**Values of minimum optical phonon frequency, density and maximum zone-centre phonon frequency without LO shift across crystals that contain oxygen**

For this entry we calculated the minimum optical phonon frequency, density and maximum zone-centre phonon frequency without LO shift of 9 crystals that contain oxygen, using MACE-MPA-0 as implemented in MACE.

| crystal | min. optical phonon at Γ (cm⁻¹) | density (g/cm³) | max. phonon at Γ, no LO shift (cm⁻¹) |
|---|---|---|---|
| SrYTaZnO6 (F-43m) | -290.54 | 6.712 | 855 |
| Cu2O (antifluorite) | -237.18 | 6.854 | 116 |
| SrZnRuO4 (I4mm) | -201.38 | 5.711 | 710 |
| NaMgAlO3 (C2/c) | -136.15 | 2.830 | 869 |
| GaPbO2 (P6_3/mmc) | -102.36 | 6.622 | 737 |
| TaNbO4 (Pmmm) | 50.21 | 7.704 | 624 |
| HfTiNb2O8 (C222) | 59.90 | 5.702 | 567 |
| Ca3BAsO3 (P6_3/mmc) | 68.87 | 3.130 | 1246 |
| KTcO4 (I4_1/a) | 78.32 | 2.957 | 911 |

The highest maximum zone-centre phonon frequency without LO shift belongs to Ca3BAsO3, with 1246 cm⁻¹, and the lowest maximum zone-centre phonon frequency without LO shift to Cu2O, with 116 cm⁻¹. If you sort by density, you will see the maximum zone-centre phonon frequency without LO shift fall as the density rises for most of the crystals, though not for every one. An exception to watch for is SrYTaZnO6. Its density of 6.712 g/cm³ is above the 5.702 g/cm³ of HfTiNb2O8, and still its maximum zone-centre phonon frequency without LO shift (855 cm⁻¹) is higher than that of HfTiNb2O8 (567 cm⁻¹). The table lists imaginary phonon frequencies as negative values. Where one occurs, the structure cannot be taken as stable in the form given.